The table lists 13 crystals of space group I-42m together with their volume per atom and density, as calculated with PBE in VASP.

| crystal | volume per atom (Å³) | density (g/cm³) |
|---|---|---|
| K3PS4 | 34.51 | 1.663 |
| NaMn2InS4 | 23.83 | 3.275 |
| KAg2PS4 | 23.43 | 3.669 |
| Al4BiSb2As | 29.09 | 4.533 |
| Y2ZnSe4 | 28.06 | 4.727 |
| La2CrO6 | 16.02 | 4.903 |
| NaLaTi2O6 | 11.76 | 4.992 |
| ScAlIn2N4 | 14.17 | 5.238 |
| GaInCu2Se4 | 24.04 | 5.419 |
| ZrTiNb2O8 | 10.89 | 5.753 |
| LaLuAl2O6 | 10.59 | 7.271 |
| KLaHf2O6 | 13.81 | 7.587 |
| Mn2Fe2Ni7Pt5 | 12.96 | 12.877 |

At the top end of the volume per atom column is K3PS4 (34.51 Å³), and at the bottom end is LaLuAl2O6 (10.59 Å³). Where the volume per atom is larger, the density is usually lower. Compare GaInCu2Se4 with La2CrO6. The volume per atom is larger for GaInCu2Se4 (24.04 Å³ against 16.02 Å³), but the density of GaInCu2Se4 is higher (5.419 g/cm³ against 4.903 g/cm³). Why is GaInCu2Se4 denser than La2CrO6 when it has more volume per atom? Its atoms are heavier, at 78 u on average compared with 47 u. Density is mean atomic mass over volume per atom, so the heavier atoms settle the matter. The 5 crystals that contain oxygen have a mean volume per atom of 12.61 Å³, compared with 23.76 Å³ for the rest.